The net spin moments per atom of crystals that contain selenium

The values in the table were not taken from experiment but calculated with PBE in CP2K: they gave the net spin moments per atom of 11 crystals that contain selenium. Before these calculations, the crystal structures had been relaxed with rVV10. The mean atomic mass in the table was not a result of the calculations but followed directly from the formula.

| crystal | mean atomic mass (u) | net moment per atom (μB) |
|---|---|---|
| Ti2VSe2S4 (P3m1) | 48.1 | 0.12 |
| Ti2CrSe2S4 (P3m1) | 48.2 | 0.00 |
| Ti2MnSe2S4 (P3m1) | 48.5 | 0.33 |
| VMoSe3S (P3m1) | 69.3 | 0.16 |
| VSe2 (P-3m1) | 69.6 | 0.31 |
| CrSe2 (P-3m1) | 70.0 | 0.75 |
| VSnSe4 (P2/m) | 80.9 | 0.00 |
| HfVPd3Se10 (Cm) | 89.2 | 0.00 |
| ReMoSe3S (P3m1) | 91.9 | 0.08 |
| Re2TeSeS2 (P3m1) | 107.2 | 0.05 |
| ReTeSe (P-3m1) | 130.9 | 0.26 |

Sorting the crystals by net spin moment per atom left their mean atomic mass values in no recognisable order.